## Crystals of space group Imm2: calculated Poisson's ratio, longitudinal speed of sound and density

This table reports calculated Poisson's ratio, longitudinal speed of sound and density for 13 crystals of space group Imm2. The calculations used PET-MAD-S 1.6 in UPET 0.3.1.

| crystal | Poisson's ratio | longitudinal speed of sound (km/s) | density (g/cm³) |
|---|---|---|---|
| CaSi6N8 | 0.212 | 9.37 | 3.041 |
| Al4GaAs2P3 | 0.249 | 6.38 | 3.260 |
| Na3LiAgBr2Cl3 | 0.292 | 3.85 | 3.321 |
| Mg4CdSe4S | 0.341 | 4.54 | 3.551 |
| MgZn2SeS2 | 0.313 | 5.13 | 3.817 |
| Be4CdSe4S | 0.256 | 5.43 | 4.434 |
| Al2Ga3As3N2 | 0.248 | 5.92 | 4.932 |
| GaIn2As3 | 0.278 | 4.20 | 5.479 |
| Cd3Te2Se | 0.354 | 3.20 | 5.627 |
| In3AsPN | 0.313 | 4.66 | 5.677 |
| NbVP2 | 0.233 | 7.45 | 5.832 |
| InB2Sb3 | 0.243 | 4.69 | 6.182 |
| TiTaS2 | 0.259 | 5.86 | 8.052 |

The lowest density in the table is that of CaSi6N8 (3.041 g/cm³), and the highest density is that of TiTaS2 (8.052 g/cm³). No clear relation between density and longitudinal speed of sound is apparent in this table.